This table holds the surface energy and band gap of 11 films that contain aluminium. The numbers come from PBEsol calculations run in Quantum ESPRESSO 7.5.

| crystal | crystal structure | film | surface energy (J/m²) | band gap (eV) |
|---|---|---|---|---|
| TiAlN2(11-20) | P3m1 | 4.7 Å | 1.8 | 0.000 |
| AlCuAg2(11-20) | P3m1 | 8.5 Å | 1.3 | 0.000 |
| AlPd(110) | CsCl type | 6.5 Å | 1.4 | 0.000 |
| V2AlC(10-10) | P6_3/mmc | 5.0 Å | 3.1 | 0.000 |
| VAlC2(10-10) | P6_3mc | 14.3 Å | 1.9 | 0.000 |
| Al2Ga3SbAs4(11-20) | R3m | 4.1 Å | 0.5 | 1.554 |
| AlGa4Sb5(11-20) | R3m | 8.7 Å | 0.6 | 0.555 |
| CaLiAlF6(11-20) | P312 | 7.5 Å | 0.7 | 6.297 |
| AlBPN(11-20) | R3m | 9.5 Å | 1.6 | 0.940 |
| Al2CoCu(010) | Pmn2_1 | 9.4 Å | 1.7 | 0.000 |
| AlInCu2O4(10-10) | P-3m1 | 13.3 Å | 0.5 | 0.419 |

Crystals with a larger band gap tend to have a lower surface energy. Not all crystals follow it. CaLiAlF6(11-20) has a larger band gap than AlInCu2O4(10-10), 6.297 eV versus 0.419 eV. Its surface energy, however, is higher: 0.7 J/m² versus 0.5 J/m².